**Crystals of three elements: minimum optical phonon frequency, maximum zone-centre phonon frequency without LO shift and formation energy**

The table we put together listed the minimum optical phonon frequency, maximum zone-centre phonon frequency without LO shift and formation energy of 15 crystals of three elements, all calculated with PBE in GPAW.

```
crystal	structure	min. optical phonon at Γ (cm⁻¹)	max. phonon at Γ, no LO shift (cm⁻¹)	formation energy (eV/atom)
HgAs2O6	P-31m	89.06	686.83	-0.9698
MnHgS2	P3m1	39.62	285.16	-0.3260
ScAg2Au	Heusler	104.00	192.86	-0.3174
NaLiS2	P6_3/mmc	-54.08	471.47	-0.8946
HfTiS4	Cmmm	-62.92	397.25	-1.3063
V2RuW	Heusler	196.62	260.26	-0.1862
Ga3Sb2As	I-4m2	51.62	232.69	-0.2065
HfPtSi	half-Heusler	177.66	252.26	-0.9819
MgGeN2	R3m	153.02	813.00	-0.3342
Cs5RbCl6	P2/m	25.03	140.92	-1.9615
V6PtSi	Pm-3	115.12	318.36	-0.4309
Cd2PbSe3	P-3m1	24.38	150.04	-0.5070
ZnCdO2	P3m1	66.72	508.80	-1.1639
CoNiB2	P4/mmm	-89.39	437.47	0.0213
ScAuPb2	Heusler	42.40	119.65	-0.0788
```

The highest formation energy in the table belonged to CoNiB2 (0.0213 eV/atom), and the lowest formation energy belonged to Cs5RbCl6 (−1.9615 eV/atom). Here maximum zone-centre phonon frequency without LO shift did not follow formation energy in either direction in any clear way. HgAs2O6 and HfPtSi had nearly the same formation energy, −0.9698 eV/atom and −0.9819 eV/atom, but clearly different maximum zone-centre phonon frequencies without LO shift, 686.83 cm⁻¹ and 252.26 cm⁻¹. We wrote the imaginary phonon frequencies as negative numbers in the table. Wherever one showed up, it told us the structure was not stable as it stood.